**Crystals that contain sodium: mean nearest-neighbour distance, density and formation energy**

The values of mean nearest-neighbour distance, density and formation energy in the table come from PET-MAD-S 1.6 calculations in UPET 0.3.1 on 10 crystals that contain sodium. The formula alone fixes the mean atomic mass, so the calculations do not affect it.

\begin{tabular}{lrrrrr}
\hline
crystal & structure & mean nearest-neighbour distance (Å) & density (g/cm³) & formation energy (eV/atom) & mean atomic mass (u) \\
\hline
NaAlPt3 & P6/mmm & 2.603 & 12.320 & -0.641 & 127.04 \\
NaLiHgTe2 & P-4m2 & 2.913 & 5.270 & -0.671 & 97.14 \\
Rb5NaSe3 & P-62m & 3.154 & 3.118 & -1.116 & 76.36 \\
NaPTeSe & R3m & 2.775 & 4.444 & -0.344 & 65.13 \\
NaBiF4 & R-3m & 2.343 & 5.682 & -2.722 & 51.33 \\
Na2LiSb3S6 & P2/m & 2.652 & 4.051 & -0.708 & 50.88 \\
NaYCdN2 & P-4m2 & 2.413 & 4.173 & -0.427 & 50.46 \\
Na4SrCS & P-6m2 & 2.702 & 2.277 & -0.052 & 31.95 \\
NaClF2 & R-3m & 1.959 & 2.520 & -1.592 & 24.11 \\
NaMgF3 & Pnma & 2.037 & 3.123 & -3.541 & 20.86 \\
\hline
\end{tabular}

NaAlPt3 shows the highest density in the table (12.320 g/cm³), while Na4SrCS shows the lowest (2.277 g/cm³). A higher density tends to go with a higher mean atomic mass in this set.

NaYCdN2 and Rb5NaSe3 run against this tendency: NaYCdN2 has the higher density of the two (4.173 g/cm³ against 3.118 g/cm³), yet its mean atomic mass, 50.46 u, is lower than that of Rb5NaSe3, 76.36 u. Density divides mean atomic mass by volume per atom. For Rb5NaSe3 the volume per atom is 40.672 Å³, for NaYCdN2 it is 20.084 Å³, and this extra room makes Rb5NaSe3 the less dense of the two even though its atoms are heavier. The tendency also fails for NaMgF3 and Na4SrCS. Here NaMgF3 reaches 3.123 g/cm³ in density against 2.277 g/cm³ for Na4SrCS, so its density is higher, yet its mean atomic mass is lower, with 20.86 u against 31.95 u. The larger volume per atom of Na4SrCS explains why it is less dense than NaMgF3 despite its heavier atoms: the volume per atom is 23.299 Å³ for Na4SrCS and 11.090 Å³ for NaMgF3. Rb5NaSe3 and NaMgF3 have nearly the same density (3.118 g/cm³ and 3.123 g/cm³) but clearly different values of the mean atomic mass (76.36 u and 20.86 u).